**Table of shear modulus and elastic constant C33 for crystals of space group P4/mmm**

For 7 crystals of space group P4/mmm, the shear modulus and elastic constant C33 given below were calculated with PBEsol using GPAW.

| crystal | shear modulus (GPa) | C33 (GPa) |
|---|---|---|
| TiTa2Ru3 | 91.0 | 355.4 |
| Al2Rh | 67.3 | 334.9 |
| Al2Pt | 46.5 | 171.4 |
| NiRuSi4 | 44.5 | 224.5 |
| ScAlSb2 | 24.7 | 119.8 |
| BaNa2BrN | 21.3 | 71.0 |
| CsRbF2 | 12.8 | 86.0 |

The shear modulus and the elastic constant C33 tend to rise together in this table. Al2Pt has a higher shear modulus than NiRuSi4 (46.5 GPa against 44.5 GPa), yet its elastic constant C33 is lower, at 171.4 GPa against 224.5 GPa. TiTa2Ru3 shows the highest shear modulus in the table (91.0 GPa), while CsRbF2 shows the lowest shear modulus (12.8 GPa).